**Crystals that contain vanadium: volume per atom, maximum atomic spin moment and band gap on the k-point mesh**

Calculations with PBE+U in VASP gave the volume per atom, maximum atomic spin moment and band gap on the k-point mesh of the 7 crystals that contain vanadium listed here. Zero stands for any gap under 0.1 eV.

| crystal | volume per atom (Å³) | max. spin moment of an atom (μB) | gap on the k-point mesh (eV) |
|---|---|---|---|
| VFeO3 (R-3) | 10.6 | 4.2 | 1.28 |
| Cs2V6O13 (C2/m) | 13.7 | 1.1 | 1.53 |
| Ba3VIr2O9 (P6_3/mmc) | 13.6 | 0.4 | 0.00 |
| Rb2V2O3F2 (C2/m) | 20.2 | 1.8 | 1.70 |
| V3Zn2CrO8 (R3m) | 11.1 | 2.9 | 1.91 |
| Na2VMo2O8 (P-1) | 12.2 | 2.6 | 1.42 |
| Ba3V2O8 (R-3m) | 16.5 | 0.0 | 3.83 |

As a tendency, the maximum atomic spin moment was smaller for crystals with a larger volume per atom. Against this tendency, the maximum atomic spin moment of Rb2V2O3F2 (1.8 μB) was larger than that of Ba3VIr2O9 (0.4 μB), even though its volume per atom was larger (20.2 Å³ against 13.6 Å³). The calculated volume per atom was largest for Rb2V2O3F2 (20.2 Å³) and smallest for VFeO3 (10.6 Å³).